A table of lattice parameter a, bulk modulus, elastic constant C11 and estimated Vickers hardness for crystals of space group P3m1 that contain phosphorus

Each row of the table is one of 8 crystals of space group P3m1 that contain phosphorus. The lattice parameter a, bulk modulus, elastic constant C11 and estimated Vickers hardness are given for each. The calculations used r2SCAN and were run in the unnamed plane-wave code.

| crystal | a (Å) | bulk modulus (GPa) | C11 (GPa) | estimated Vickers hardness (GPa) |
|---|---|---|---|---|
| Al3PN2 | 3.31 | 138.28 | 235.20 | 11.2 |
| Ga2AsP | 3.93 | 79.67 | 158.22 | 7.9 |
| Ga3InP4 | 3.92 | 80.56 | 149.32 | 7.4 |
| Al2GaAs2P | 3.97 | 79.52 | 152.93 | 7.3 |
| Al3AsPN | 3.66 | 99.34 | 149.68 | 6.8 |
| Al2InAs2P | 4.07 | 73.17 | 135.06 | 6.1 |
| GaIn2P3 | 4.07 | 72.67 | 129.74 | 5.9 |
| Ga6Sb3As2P | 4.15 | 61.20 | 117.26 | 5.9 |

Start with the extremes. Al3PN2 has the highest elastic constant C11 in the table, at 235.20 GPa. Ga6Sb3As2P has the lowest, at 117.26 GPa. A rough rule holds in this set. A higher estimated Vickers hardness tends to come with a higher elastic constant C11. Treat it as a tendency only. Not every pair follows the trend. For Ga3InP4 the estimated Vickers hardness is 7.4 GPa and the elastic constant C11 is 149.32 GPa. For Al2GaAs2P they are 7.3 GPa and 152.93 GPa. So Ga3InP4 has the higher estimated Vickers hardness, but its elastic constant C11 is lower. Look at the 5 crystals that contain gallium. On average their elastic constant C11 is 141.49 GPa. For all the others it is 173.31 GPa. Calculations of this kind do not tell us whether all of these crystals can be made. Some exist only on paper.